The mean nearest-neighbour distance, surface energy, work function and density of states near the Fermi level given here for 12 films with (010) faces come from r2SCAN calculations in the unnamed plane-wave code.

```
crystal       crystal structure    film  mean nearest-neighbour distance (Å)  surface energy (J/m²)  work function (eV)  DOS within 0.2 eV of the Fermi level (states/eV per atom)
Cd5HgO6(010)               C2/m   5.0 Å                                 2.29                   1.56               4.585                                                      0.283
NiIrSi2(010)             Pmc2_1  11.9 Å                                 2.31                   2.85               4.694                                                      0.311
Al3Ag(010)                 P2/c  11.5 Å                                 2.76                   0.88               4.264                                                      0.342
PdSe2(010)                 Pa-3  12.7 Å                                 2.45                   0.27               5.037                                                      0.379
TiAl2(010)                 Cmmm   6.1 Å                                 2.73                   1.71               4.341                                                      0.389
Ta2VC3(010)                Immm  10.9 Å                                 2.12                   1.57               3.787                                                      0.437
TiTaAl4(010)               Amm2   7.8 Å                                 2.74                   1.93               4.353                                                      0.459
WP2(010)                   C2/m   7.9 Å                                 2.38                   1.90               4.923                                                      0.468
TiNbO4(010)                Cmmm  13.6 Å                                 1.94                   0.64               4.283                                                      0.544
InSn(010)                  Cmme   4.6 Å                                 3.10                   0.42               4.151                                                      0.619
NiCu2(010)                 Immm  14.1 Å                                 2.47                   2.10               4.783                                                      0.687
ScNbSi2(010)             Pmc2_1   5.2 Å                                 2.52                   2.04               3.988                                                      0.819
```

Of these crystals, NiIrSi2(010) has the highest surface energy, at 2.85 J/m², and PdSe2(010) the lowest surface energy, at 0.27 J/m². Knowing the density of states near the Fermi level says little here about the surface energy.